For 12 crystals of space group R3m, we report the density, formation energy and volume per atom as obtained from calculations with PBE, run in VASP. The column with the mean atomic mass is taken from the formula of each crystal rather than from the calculations. These results do not establish that all of the crystals can be made. Some of them exist only on paper.

| crystal | mean atomic mass (u) | density (g/cm³) | formation energy (eV/atom) | volume per atom (Å³) |
|---|---|---|---|---|
| TaNb3Co8 | 77.59 | 10.19 | -0.177 | 12.6 |
| HfNb2VC4 | 57.91 | 8.74 | -0.653 | 11.0 |
| Hg7Te5Se2 | 157.15 | 7.43 | -0.164 | 35.1 |
| InAgO2 | 63.67 | 7.20 | -0.944 | 14.7 |
| Y2Ni3SbCl | 73.01 | 6.39 | -0.518 | 19.0 |
| MgHg3SeS3 | 100.15 | 6.19 | -0.449 | 26.9 |
| TiZnSb2 | 89.19 | 4.89 | 0.113 | 30.3 |
| Al3Ga2BiAs4 | 72.91 | 4.77 | -0.304 | 25.4 |
| Mg2Zn2CdO5 | 37.18 | 4.69 | -1.799 | 13.2 |
| Ti3C2 | 33.52 | 4.57 | -0.755 | 12.2 |
| Mn4Te2SeS | 73.25 | 4.37 | -0.213 | 27.8 |
| Li2HN | 7.22 | 1.43 | -0.428 | 8.4 |

Across the table, crystals with a larger volume per atom tend to have a higher mean atomic mass as well, although the trend is not strict. Set against TaNb3Co8, Al3Ga2BiAs4 breaks the pattern: with 25.4 Å³ its volume per atom is larger than the 12.6 Å³ of TaNb3Co8, but with 72.91 u its mean atomic mass is lower than the 77.59 u of TaNb3Co8.

Among the crystals listed, the largest volume per atom belongs to Hg7Te5Se2 (35.1 Å³) and the smallest volume per atom to Li2HN (8.4 Å³). For the 3 crystals that contain selenium, the mean volume per atom comes to 29.9 Å³, against 16.3 Å³ for the other entries.